**Ionisation energy, electron affinity, minimum direct gap and mean nearest-neighbour distance of films with (010) faces**

The table below lists the ionisation energy, electron affinity, minimum direct gap and mean nearest-neighbour distance of 18 films with (010) faces, calculated with PBEsol in GPAW.

<table>
<tr><th>crystal</th><th>crystal structure</th><th>film</th><th>ionisation energy (eV)</th><th>electron affinity (eV)</th><th>minimum direct gap (eV)</th><th>mean nearest-neighbour distance (Å)</th></tr>
<tr><td>CsPbI3(010)</td><td>Pnma</td><td>7.1 Å</td><td>5.9</td><td>3.4</td><td>2.489</td><td>3.1980</td></tr>
<tr><td>PbTe(010)</td><td>NiAs type</td><td>11.6 Å</td><td>4.6</td><td>4.4</td><td>0.218</td><td>3.1371</td></tr>
<tr><td>InTe(010)</td><td>C2/m</td><td>4.4 Å</td><td>5.1</td><td>4.4</td><td>0.952</td><td>2.8292</td></tr>
<tr><td>TlBiCl4(010)</td><td>Cmmm</td><td>5.1 Å</td><td>6.6</td><td>4.3</td><td>2.357</td><td>2.7689</td></tr>
<tr><td>Cd5Te4Se(010)</td><td>R3m</td><td>9.1 Å</td><td>5.3</td><td>4.0</td><td>1.373</td><td>2.7088</td></tr>
<tr><td>GaIn3Sb2As2(010)</td><td>Cm</td><td>6.6 Å</td><td>4.8</td><td>4.6</td><td>0.497</td><td>2.5979</td></tr>
<tr><td>In6AsP5(010)</td><td>Cm</td><td>12.5 Å</td><td>5.1</td><td>4.2</td><td>0.947</td><td>2.5320</td></tr>
<tr><td>Li2LuBiS4(010)</td><td>C2/m</td><td>9.6 Å</td><td>5.0</td><td>3.9</td><td>1.298</td><td>2.5296</td></tr>
<tr><td>GaInAs2(010)</td><td>Cm</td><td>10.4 Å</td><td>4.9</td><td>4.2</td><td>0.817</td><td>2.4996</td></tr>
<tr><td>ZnCdSe2(010)</td><td>Pmc2_1</td><td>14.4 Å</td><td>5.6</td><td>4.3</td><td>1.252</td><td>2.4821</td></tr>
<tr><td>GaAgAsBr(010)</td><td>Cc</td><td>12.5 Å</td><td>4.9</td><td>4.2</td><td>0.657</td><td>2.4730</td></tr>
<tr><td>ZrHfS4(010)</td><td>P2_1/c</td><td>12.5 Å</td><td>6.4</td><td>5.5</td><td>0.914</td><td>2.4587</td></tr>
<tr><td>Al4AsP3(010)</td><td>Cm</td><td>3.9 Å</td><td>5.9</td><td>3.8</td><td>2.224</td><td>2.3136</td></tr>
<tr><td>SiGeP2(010)</td><td>Cm</td><td>3.5 Å</td><td>5.0</td><td>4.5</td><td>0.994</td><td>2.2283</td></tr>
<tr><td>Ca2SnO4(010)</td><td>Pbam</td><td>4.8 Å</td><td>4.8</td><td>2.3</td><td>2.709</td><td>2.0981</td></tr>
<tr><td>Ta2O5(010)</td><td>Pmmn</td><td>6.5 Å</td><td>5.6</td><td>3.8</td><td>2.897</td><td>1.9277</td></tr>
<tr><td>PbCO3(010)</td><td>Pnma</td><td>10.3 Å</td><td>6.8</td><td>3.4</td><td>3.404</td><td>1.5269</td></tr>
<tr><td>AlB2N3(010)</td><td>Cc</td><td>4.0 Å</td><td>5.9</td><td>3.4</td><td>2.501</td><td>1.4781</td></tr>
</table>

ZrHfS4(010) came out with the largest electron affinity, 5.5 eV, while Ca2SnO4(010) had the smallest electron affinity, 2.3 eV. Crystals with a larger electron affinity mostly had a smaller minimum direct gap, though not in every case. SiGeP2(010) and GaAgAsBr(010) went against the tendency. The electron affinity was larger for SiGeP2(010) (4.5 eV) than for GaAgAsBr(010) (4.2 eV), while the minimum direct gap of SiGeP2(010) (0.994 eV) was larger than that of GaAgAsBr(010) (0.657 eV). Averaged over the 3 crystals that contain oxygen, the electron affinity was 3.2 eV. For the remaining crystals the mean was 4.2 eV.